# Calculated values of density of states near the Fermi level, change in volume per atom and distance to the site's neighbours across point defects in crystals that contain hafnium

The data set covers 9 point defects in crystals that contain hafnium. For each of them the density of states near the Fermi level, change in volume per atom and distance to the site's neighbours were calculated in VASP 6.6.1 with PBEsol, and the results are listed in the table.

```
crystal     crystal structure                      defect  DOS within 0.4 eV of the Fermi level (states/eV per atom)  change in volume (%)  mean distance to neighbours (Å)
ZrHf2TiSi8               C222                    6.25% Al                                                      0.388                 1.041                           2.7696
Hf3Ti5Si8                  Pm                    6.25% Al                                                      0.380                 0.754                           2.6507
Hf2ZnCuSi4              P-4m2  Ga-doped, cell of 32 atoms                                                      0.186                 0.198                           2.5579
Hf2PtIrSi2             Pmc2_1  Cu-doped, cell of 24 atoms                                                      0.429                -0.640                           2.4481
ZrHfTiN3                 P3m1                     8.33% S                                                      0.365                 4.018                           2.4264
Hf3CN2                  P-3m1   P-doped, cell of 24 atoms                                                      0.284                 3.542                           2.4169
Hf3NbN4                  C2/m                    16.7% Na                                                      0.216                 0.107                           2.3074
Zr2HfNbN4               P-6m2   O-doped, cell of 32 atoms                                                      0.337                 0.162                           2.2883
HfTi4N5                  I4/m                      25% Zr                                                      0.418                 0.210                           2.1835
```

The density of states near the Fermi level ranges from 0.186 states/eV per atom for Ga-doped Hf2ZnCuSi4 up to 0.429 states/eV per atom for Cu-doped Hf2PtIrSi2. In this table, the distance to the site's neighbours and the density of states near the Fermi level show no clear relation to each other.

Averaged over the 4 crystals that contain titanium, the density of states near the Fermi level is 0.388 states/eV per atom. For the remaining crystals the mean is 0.290 states/eV per atom. A close match in distance to the site's neighbours does not imply a close match in density of states near the Fermi level, as the comparison of Hf3NbN4 with 16.7% Na and O-doped Zr2HfNbN4 shows: their distances to the site's neighbours are 2.3074 Å and 2.2883 Å, their densities of states near the Fermi level 0.216 states/eV per atom and 0.337 states/eV per atom.